Calculated density of states near the Fermi level, Fermi velocity and mean nearest-neighbour distance of crystals that contain niobium

We ran revPBE calculations in GPAW for 12 crystals that contain niobium and report their density of states near the Fermi level, Fermi velocity and mean nearest-neighbour distance in the following table.

| crystal | DOS within 0.2 eV of the Fermi level (states/eV per atom) | mean Fermi velocity (×10⁵ m/s) | mean nearest-neighbour distance (Å) |
|---|---|---|---|
| TaNb3 (Fm-3m) | 1.51 | 5.146 | 2.88 |
| NbMo2 (P-3m1) | 0.55 | 7.209 | 2.77 |
| NbAs (rock salt) | 0.93 | 5.203 | 2.65 |
| NbP (rock salt) | 0.77 | 6.586 | 2.54 |
| NbP (zinc blende) | 1.11 | 2.908 | 2.43 |
| TaNbC2 (P4/mmm) | 0.34 | 8.495 | 2.25 |
| NbC (rock salt) | 0.37 | 7.963 | 2.25 |
| TiNbC2 (P4/mmm) | 0.33 | 6.184 | 2.21 |
| TaNbN (P3m1) | 0.41 | 6.160 | 2.18 |
| TiNbC (P3m1) | 1.04 | 2.464 | 2.16 |
| NbVC2 (P-6m2) | 0.55 | 3.923 | 2.15 |
| NbH2 (fluorite) | 0.34 | 5.298 | 1.98 |

- The highest density of states near the Fermi level belongs to TaNb3, at 1.51 states/eV per atom. The lowest belongs to TiNbC2, at 0.33 states/eV per atom.
- In most cases, the crystal with the higher Fermi velocity has the lower density of states near the Fermi level.
- Compare NbMo2 and NbH2: NbMo2 has a higher Fermi velocity, 7.209 ×10⁵ m/s against 5.298 ×10⁵ m/s, and still its density of states near the Fermi level of 0.55 states/eV per atom is higher than the 0.34 states/eV per atom of NbH2.
- A further exception is NbC compared with TiNbC2. The Fermi velocity of NbC is higher (7.963 ×10⁵ m/s versus 6.184 ×10⁵ m/s), while its density of states near the Fermi level is higher (0.37 states/eV per atom versus 0.33 states/eV per atom).
- TaNb3 and NbAs have nearly the same Fermi velocity (5.146 ×10⁵ m/s and 5.203 ×10⁵ m/s), but clearly different density of states near the Fermi level: 1.51 states/eV per atom against 0.93 states/eV per atom.